**Table of electron affinity, minimum direct gap and ionisation energy for sheets that contain selenium**

We calculate the electron affinity, minimum direct gap and ionisation energy of 9 sheets that contain selenium. We use MS2 and run the calculations in VASP 6.6.1. The table below shows the results. PBE+D3(BJ) provides the relaxed structures. The calculations here start from them.

| crystal | form | electron affinity (eV) | minimum direct gap (eV) | ionisation energy (eV) |
|---|---|---|---|---|
| BiSbTe2Se | 2 layers | 4.5 | 0.5 | 4.94 |
| ZnPbSe2 | 2 layers | 4.6 | 1.3 | 5.81 |
| ZrSe2 | 4 layers | 5.3 | 1.3 | 5.75 |
| SnSe2 | 2 layers | 5.2 | 1.2 | 6.15 |
| MoSeS | 2 layers | 3.7 | 1.7 | 4.78 |
| GeSn2Se6 | single layer | 5.3 | 1.1 | 6.02 |
| WMoSe2S2 | single layer | 4.0 | 1.6 | 5.57 |
| MoSe2 | 2 layers | 4.0 | 1.5 | 5.25 |
| ZrHfSe4 | 2 layers | 5.2 | 0.5 | 5.72 |

The table shows a trend. The ionisation energy is usually higher in crystals whose electron affinity is larger. An exception is ZrSe2 against SnSe2. Its electron affinity is larger (5.3 eV against 5.2 eV), yet its ionisation energy is lower (5.75 eV against 6.15 eV). Group the crystals. Those that contain molybdenum (3 of them) average 5.20 eV in ionisation energy. The remaining ones average 5.73 eV. The ionisation energy of SnSe2 is 6.15 eV. This is the highest value here. The lowest value belongs to MoSeS, at 4.78 eV.